Calculated values: elastic constant C33, bulk modulus and elastic constant C13 of crystals that contain aluminium

For 13 crystals that contain aluminium, the table gives the elastic constant C33, bulk modulus and elastic constant C13 as calculated with MACE-MPA-0 in MACE 0.3.16. Not all of these crystals are necessarily accessible in practice. Some exist only on paper, and the calculations do not settle this.

| crystal | structure | C33 (GPa) | bulk modulus (GPa) | C13 (GPa) |
|---|---|---|---|---|
| AlB2 | P6/mmm | 363.70 | 245.66 | 150.3 |
| VAlO3 | R32 | 297.48 | 209.87 | 139.8 |
| MgTiAl2O6 | P4/mmm | 367.54 | 191.75 | 111.4 |
| Nd2TiAlO6 | P4/mmm | 292.79 | 187.63 | 128.1 |
| AlInO3 | R-3 | 320.24 | 186.36 | 108.2 |
| Al5PtW2 | P4/mmm | 292.15 | 185.40 | 125.3 |
| AlCuIr | P3m1 | 313.94 | 169.76 | 120.4 |
| Hf4Al2CO | P-3m1 | 215.40 | 138.91 | 105.0 |
| AlIn3Cd2O8 | R-3m | 217.43 | 132.77 | 84.0 |
| AlGaBi2O6 | R3 | 188.50 | 112.79 | 37.7 |
| ScAlO3 | P3m1 | 87.21 | 87.14 | 20.1 |
| AlIn2As3 | I-4m2 | 72.02 | 58.66 | 50.3 |
| Al2Ga3InSb6 | P3m1 | 93.48 | 48.24 | 26.6 |

- As a tendency, a higher elastic constant C13 is found together with a higher bulk modulus.
- MgTiAl2O6 runs against this tendency: its bulk modulus is higher than that of Al5PtW2 (191.75 GPa vs. 185.40 GPa), but its elastic constant C13 is lower (111.4 GPa vs. 125.3 GPa).
- AlInO3 is a further exception: its bulk modulus is higher than that of AlCuIr (186.36 GPa vs. 169.76 GPa), yet its elastic constant C13 is lower than that of AlCuIr (108.2 GPa vs. 120.4 GPa).
- Of all entries, AlB2 has the highest bulk modulus and Al2Ga3InSb6 the lowest bulk modulus, with 245.66 GPa and 48.24 GPa.